# Results for point defects in crystals that contain carbon: maximum gap near the Fermi level, change in volume per atom and distance to the site's neighbours

The following 10 point defects in crystals that contain carbon were calculated with GFN1-xTB in tblite 0.8.0. The table gives their maximum gap near the Fermi level, change in volume per atom and distance to the site's neighbours.

```
crystal	crystal structure	defect	max. gap near the Fermi level (eV)	change in volume (%)	mean distance to neighbours (Å)
SiC	wurtzite	B-doped, −0.75% biaxial strain in the (0001) plane, cell of 36 atoms	2.30	-0.987	1.7442
GeC7	P-43m	B-doped, cell of 64 atoms	4.62	-2.561	1.6156
Si4SnC5	R3m	P-doped, cell of 40 atoms	1.01	2.553	2.2311
C	I4_1/amd	B-doped, −1% biaxial strain in the (001) plane, cell of 32 atoms	5.79	0.573	1.5820
Si3SnC4	P3m1	Ga-doped, −1.5% biaxial strain in the (0001) plane, cell of 32 atoms	1.68	0.133	2.0236
Si7SnC8	F-43m	Al-doped, cell of 32 atoms	1.90	1.028	2.1013
Si5SnC6	Cm	B-doped, cell of 36 atoms	2.48	-2.259	1.7769
Si5PbC6	P3m1	Sb-doped, cell of 36 atoms	0.87	1.599	2.2596
Si4GeC5	P3m1	Al-doped, cell of 40 atoms	2.04	0.821	2.0725
Si2C3	I-4m2	8.33% B	1.15	1.936	1.9910
```

Crystals with a larger maximum gap near the Fermi level tend to have a smaller change in volume per atom, though not without exception. Compare B-doped C and B-doped SiC: the maximum gap near the Fermi level is 5.79 eV for B-doped C and 2.30 eV for B-doped SiC, so B-doped C has the larger maximum gap near the Fermi level. Its change in volume per atom is nevertheless larger, at 0.573 % against −0.987 %. Al-doped Si4GeC5 and Ga-doped Si3SnC4 also run against the tendency. The maximum gap near the Fermi level of Al-doped Si4GeC5 is larger, at 2.04 eV compared with 1.68 eV, but its change in volume per atom, 0.821 %, is larger than that of Ga-doped Si3SnC4 (0.133 %). At 2.553 %, the change in volume per atom of P-doped Si4SnC5 is the largest in the set. The change in volume per atom of B-doped GeC7, −2.561 %, is the smallest.